Below are the elastic constant C12, volume per atom, elastic constant C33 and elastic constant C11 of 13 crystals that contain hafnium. All values were calculated with MACE-MPA-0 in MACE 0.3.16.

| crystal | structure | C12 (GPa) | volume per atom (Å³) | C33 (GPa) | C11 (GPa) |
|---|---|---|---|---|---|
| HfNbMo2N4 | P4/mmm | 337.35 | 11.06 | 556.51 | 430 |
| Hf2W3N5 | I4/mmm | 320.97 | 11.14 | 401.59 | 485 |
| HfTiMoN3 | I4mm | 253.50 | 10.72 | 367.52 | 470 |
| HfTi2NbN4 | P4/mmm | 232.58 | 10.57 | 479.60 | 448 |
| HfNbNi6 | P-6m2 | 149.65 | 12.67 | 327.13 | 337 |
| Hf2Si3C5 | P3m1 | 137.30 | 12.69 | 348.94 | 300 |
| ZrHfSiGe | P4/mmm | 121.91 | 19.69 | 272.23 | 186 |
| HfSnPb2O6 | P4/mmm | 119.10 | 14.15 | 277.75 | 266 |
| Mg2HfSnO6 | R3 | 114.03 | 11.76 | 241.21 | 273 |
| Sr2HfTiO6 | P4mm | 99.93 | 13.38 | 179.51 | 285 |
| HfNbSe4 | P-4m2 | 88.40 | 22.84 | 97.48 | 90 |
| Hf5As4C | R-3m | 76.40 | 18.10 | 195.74 | 249 |
| Sr3Hf2NbO9 | P4/mmm | 75.84 | 14.00 | 334.13 | 336 |

- The volume per atom and the elastic constant C11 tend to move in opposite directions: a larger volume per atom usually goes with a lower elastic constant C11.
- Sr3Hf2NbO9 and Mg2HfSnO6 break the pattern. The volume per atom is 14.00 Å³ for Sr3Hf2NbO9 and 11.76 Å³ for Mg2HfSnO6, yet the elastic constant C11 of Sr3Hf2NbO9, 336 GPa, is higher than the 273 GPa of Mg2HfSnO6.
- The 4 crystals that contain nitrogen have a mean volume per atom of 10.87 Å³, while the others have one of 15.48 Å³.